Band gap, mean nearest-neighbour distance and density across crystals that contain iodine

For 8 crystals that contain iodine, I give the band gap, mean nearest-neighbour distance and density below. These are calculated values, obtained with PBE as implemented in Quantum ESPRESSO.

| crystal | band gap (eV) | mean nearest-neighbour distance (Å) | density (g/cm³) |
|---|---|---|---|
| LiIO3 (P6_3) | 3.620 | 1.889 | 4.3 |
| Na3ICl2 (P-3m1) | 2.955 | 2.959 | 2.7 |
| Na2HI (P4/mmm) | 2.743 | 3.020 | 2.6 |
| PbI2 (rutile) | 2.069 | 3.256 | 5.3 |
| TlPbI3 (cubic perovskite) | 1.421 | 3.431 | 5.2 |
| SnI2 (rutile) | 1.232 | 3.202 | 4.5 |
| GeI2 (rutile) | 1.147 | 3.014 | 4.7 |
| Pd8PI (P-4) | 0.000 | 2.412 | 10.1 |

On the whole, a higher density mostly comes with a smaller band gap here. I note an exception in LiIO3 and Na2HI. The density is 4.3 g/cm³ for LiIO3 and 2.6 g/cm³ for Na2HI, and the band gap is 3.620 eV and 2.743 eV, so the band gap of LiIO3 is larger.

Likewise, PbI2 and SnI2 do not follow the pattern. The higher density belongs to PbI2 (5.3 g/cm³ vs. 4.5 g/cm³ for SnI2), while the band gap of PbI2, 2.069 eV, is larger than that of SnI2, 1.232 eV. The series GeI2 1.147 eV, SnI2 1.232 eV, PbI2 2.069 eV varies a single element down its group. The band gap rises throughout.

With PBE, band gaps are usually underestimated relative to measurement.